Films with (001) faces with their calculated electron affinity and surface energy

For each of 8 films with (001) faces, the table shows the electron affinity and surface energy. These figures were computed with LDA, using CP2K.

```
crystal	crystal structure	film	electron affinity (eV)	surface energy (J/m²)
MgF2(001)	rutile	6.2 Å	2.4	1.28
SnO2(001)	Pbcn	7.9 Å	7.0	1.84
YN(001)	rock salt	7.2 Å	3.4	1.31
GeO2(001)	rutile	4.3 Å	6.3	2.73
TiO2(001)	Pbcn	12.2 Å	4.7	1.55
KCl(001)	rock salt	18.7 Å	1.4	0.20
ZnBi(001)	Pbca	8.3 Å	4.2	0.29
LaAs2(001)	P2_1/c	15.2 Å	3.6	1.15
```

The electron affinity ranges from 1.4 eV for KCl(001) to 7.0 eV for SnO2(001). Where the electron affinity is larger, the surface energy is mostly higher too. ZnBi(001) and MgF2(001) go against this. Although ZnBi(001) has the larger electron affinity of the two (4.2 eV and 2.4 eV), its surface energy of 0.29 J/m² is lower than the 1.28 J/m² of MgF2(001).